Calculated maximum atomic spin moment and volume per atom of crystals that contain chromium

We calculated the maximum atomic spin moment and volume per atom of 15 crystals that contain chromium with PBE, using VASP, and collected the results in the table below. The mean atomic mass is set by the formula alone, not by the calculations.

```
crystal    structure  max. spin moment of an atom (μB)  mean atomic mass (u)  volume per atom (Å³)
CrNiB3          Cmcm                               1.2                    29                   7.8
CrIr3B4       P6_3/m                               2.9                    84                  10.5
Cr3Co3B        Fd-3m                               0.0                    49                  10.5
CrFe2GeC        Cmcm                               1.0                    50                  10.8
Lu3Cr13B2     P6/mmm                               0.0                    68                  13.6
Ta3Cr8Al        P3m1                               0.0                    82                  13.6
Cr3Ga9C5        Amm2                               1.7                    50                  13.8
CrPtSi          Pnma                               3.0                    92                  14.5
ZrCr2Pd9      I4/mmm                               3.1                    96                  15.5
MnCrAl24        C2/m                               0.0                    29                  16.2
TiCrPt4     P6_3/mmc                               3.6                   147                  16.7
Cr2NiSn2        Pnma                               2.8                    80                  17.1
Cr3Pd5Pb2       R-3m                               3.6                   110                  17.1
CaCrAl9     P6_3/mmc                               1.6                    30                  18.4
CrNi2Pb3    I4_1/amd                               3.1                   132                  20.6
```

Crystals that contain aluminium (3 of them) average 0.5 μB in maximum atomic spin moment, against 2.2 μB for the remainder. There is a clear tendency here. Where the mean atomic mass is higher, the maximum atomic spin moment is usually larger too. Ta3Cr8Al and CaCrAl9 run the other way. The mean atomic mass of Ta3Cr8Al, at 82 u, is higher than the 30 u of CaCrAl9, yet the maximum atomic spin moment of Ta3Cr8Al is smaller, at 0.0 μB against 1.6 μB.

Measured volumes are usually a bit smaller than those from PBE, so its densities run slightly low.